## Crystals of space group Fm-3c, with calculated lattice parameter a and maximum atomic spin moment

Listed below are 10 crystals of space group Fm-3c. For each, the lattice parameter a and maximum atomic spin moment were calculated with PBE+U, using VASP.

| crystal | a (Å) | max. spin moment of an atom (μB) |
|---|---|---|
| Li12EuZn | 13.504 | 6.78 |
| GdAg12Rh | 13.013 | 6.98 |
| GdNiAg12 | 12.939 | 7.00 |
| GdCoPd12 | 12.411 | 6.92 |
| EuZn12Co | 12.192 | 6.74 |
| GdZn12Be | 12.000 | 6.95 |
| EuCu12Pt | 11.773 | 6.71 |
| EuZnCu12 | 11.706 | 6.71 |
| EuFe12Co | 11.535 | 6.74 |
| GdCo12Cu | 11.202 | 7.01 |

In this table, the maximum atomic spin moment does not follow the lattice parameter a in any clear way. A mean maximum atomic spin moment of 6.97 μB holds for the 5 crystals that contain gadolinium. The remaining crystals give a mean of 6.74 μB.